### Crystals that contain magnesium: band gaps

Here are 10 crystals that contain magnesium with their band gaps. The values come from PBE calculations run in CP2K 2026.2. For the geometries, I used structures that had already been relaxed with PBEsol, a different method. The mean atomic mass doesn't come out of the calculations at all. It is fixed by the formula.

```
crystal,band gap (eV),mean atomic mass (u)
Mg3Pb (P6_3/mmc),0.00,70.03
MgAuPd6 (P4/mmm),0.00,107.47
MgAgAuSn (F-43m),0.00,111.96
Mg2ZnCdO4 (P4mm),0.70,36.30
MgSc2S4 (spinel),1.47,34.64
La2MgTiO6 (P4/mmm),1.90,44.60
Mg3CdSn2O8 (Imm2),2.00,39.34
MgZnW2O8 (P2),3.09,48.78
MgNb2O6 (P2_1/c),3.22,34.01
MgSc3ZnAlO8 (R3m),3.86,27.11
```

- MgSc2S4 and MgNb2O6 are practically tied on mean atomic mass (34.64 u vs. 34.01 u), while the band gap differs clearly (1.47 eV vs. 3.22 eV).
- Broadly, the crystals with a higher mean atomic mass are the ones with a smaller band gap, though there are exceptions.
- MgZnW2O8 doesn't fit that tendency. Its mean atomic mass is higher than that of Mg2ZnCdO4 (48.78 u against 36.30 u), yet its band gap is larger (3.09 eV against 0.70 eV).
- Mg3CdSn2O8 also goes against the trend when compared with MgSc2S4. Its mean atomic mass is higher at 39.34 u against 34.64 u, while its band gap is larger at 2.00 eV against 1.47 eV.
- For the 6 crystals that contain oxygen, the mean band gap is 2.46 eV. For all the others it is 0.37 eV.